For 8 point defects in crystals that contain boron, the maximum atomic spin moment and defect formation energy were calculated with PBEsol, using VASP, and are collected in the table that follows.

| crystal | crystal structure | defect | max. spin moment of an atom (μB) | defect formation energy (eV) |
|---|---|---|---|---|
| TaMnB4 | R3m | Ta-on-Mn antisite, +1% biaxial strain in the (0001) plane, cell of 24 atoms | 1.2 | −0.1 |
| B2O3 | P3_121 | F interstitial, cell of 46 atoms | 0.4 | 0.9 |
| FeCo2NiB4 | Amm2 | B vacancy (next to 2 B, 4 Co and 3 Ni), cell of 23 atoms | 0.6 | 1.1 |
| FeCoB | Fmmm | B vacancy, cell of 35 atoms | 2.0 | 1.6 |
| Ni20Sn3B6 | Fm-3m | Ni vacancy (3-fold site), cell of 28 atoms | 0.0 | 1.6 |
| Fe6Ge2B | P-62m | Ge vacancy, cell of 26 atoms | 2.4 | 2.4 |
| Al2B3N5 | Cm | N vacancy (site 5 of 5), cell of 29 atoms | 0.1 | 6.3 |
| GaPbBO4 | Pnma | B vacancy, cell of 27 atoms | 0.6 | 10.4 |

In this table, the defect formation energy and the maximum atomic spin moment show no clear relation to each other. Of the crystals in the table, the B vacancy in GaPbBO4 has the highest defect formation energy, at 10.4 eV, and the Ta-on-Mn antisite in TaMnB4 the lowest, at −0.1 eV.

All defects considered here are neutral. Their energies are given for atoms exchanged with the pure elements.